## Calculated minimum direct gaps for crystals of space group I4/mmm

For 13 crystals of space group I4/mmm, the table gives the minimum direct gaps. These values come from calculations with LDA, carried out in Quantum ESPRESSO 7.5. The structures used here were not relaxed with the same method. They had been relaxed earlier with r2SCAN. The mean atomic mass is not a calculated result. It follows directly from the formula.

| crystal | minimum direct gap (eV) | mean atomic mass (u) |
|---|---|---|
| Sr2SiO4 | 4.475 | 38 |
| Zr2Hf3O10 | 3.425 | 59 |
| Y2MgO4 | 3.033 | 38 |
| MgSc2O4 | 2.979 | 25 |
| Sr2TiO4 | 2.114 | 41 |
| BaO2 | 2.045 | 56 |
| Sr2PbO4 | 1.740 | 64 |
| CaS2 | 1.369 | 35 |
| MgPb2SeS2 | 1.151 | 97 |
| CsAuBr3 | 0.626 | 114 |
| Sc3InN4 | 0.622 | 38 |
| YAl4N5 | 0.581 | 27 |
| BaCu2S2 | 0.411 | 66 |

The mean atomic mass and the minimum direct gap do not appear to be connected in any evident way here. The minimum direct gap spans from 0.411 eV for BaCu2S2 up to 4.475 eV for Sr2SiO4. Grouping by whether they contain oxygen, we find a mean minimum direct gap of 2.830 eV for the 7 that do and 0.793 eV for those that do not.